Using VASP at the PBEsol level, we have calculated the density, effective hole mass and band gap of 8 crystals of space group P-42m, and the table below sets them side by side.

| crystal | density (g/cm³) | hole mass (mₑ) | band gap (eV) |
|---|---|---|---|
| YAl2GaN4 | 4.5 | 1.60 | 1.82 |
| ScAlB2N4 | 3.5 | 1.48 | 2.02 |
| TaNbCu6S8 | 4.7 | 0.76 | 1.74 |
| TaNbCu6Se8 | 6.1 | 0.58 | 1.41 |
| Mg5Cd3S8 | 3.2 | 0.55 | 2.29 |
| TaNbCu6Te8 | 6.9 | 0.38 | 0.94 |
| Au8SO3 | 12.4 | 0.25 | 0.42 |
| Al4Bi2SbAs | 5.2 | 0.07 | 0.30 |

The table suggests that the band gap generally runs against the density: crystals whose density is higher mostly have a band gap that is smaller. The tendency does not hold for TaNbCu6Te8 and Al4Bi2SbAs. With a higher density (6.9 g/cm³ against 5.2 g/cm³), TaNbCu6Te8 still has a larger band gap (0.94 eV against 0.30 eV). The density is highest for Au8SO3, where it reaches 12.4 g/cm³, and lowest for Mg5Cd3S8, where it comes to 3.2 g/cm³. In the series TaNbCu6S8 4.7 g/cm³, TaNbCu6Se8 6.1 g/cm³, TaNbCu6Te8 6.9 g/cm³, only one element changes, moving down a group of the periodic table, and the density rises at every step.

Calculations of this kind do not tell us whether all of these crystals can actually be made, and some of them exist only on paper.